### Crystals that contain oxygen: computed minimum direct gaps

Below are the minimum direct gaps of 13 crystals that contain oxygen. These were computed, not measured. We used r2SCAN as run in VASP 6.6.1. The crystal structures had been relaxed with PBEsol before these calculations. Unlike the other columns, the mean atomic mass was not computed. It was derived from the formula.

```
crystal        structure  minimum direct gap (eV)  mean atomic mass (u)
Sc2O3                R-3                      4.7                    28
Cd2SO             P4/mmm                      1.6                    68
P2O5                Fdd2                      6.1                    20
LaSb5O12            R-3m                      3.8                    52
Li4Ti2SiGeO10      P-4m2                      4.3                    21
NaGeNO            Pca2_1                      3.5                    31
Y8Te3SO8          P4/mmm                      2.1                    63
Si2CO6                C2                      7.2                    18
Rb2BrClO6             Cm                      4.3                    38
Li16Ta2N8O           R-3                      4.0                    22
Ba3Ti2SnO9          Cmmm                      2.8                    51
LiTaO3               R-3                      5.0                    47
Li2TaNbO6         P4/mmm                      2.5                    38
```

The minimum direct gap ranged from 1.6 eV for Cd2SO to 7.2 eV for Si2CO6. We saw a tendency in the table. Where the minimum direct gap was larger, the mean atomic mass was mostly lower. LiTaO3 went against this. Its minimum direct gap was larger than that of Li16Ta2N8O (5.0 eV against 4.0 eV). Yet its mean atomic mass was higher: 47 u against 22 u.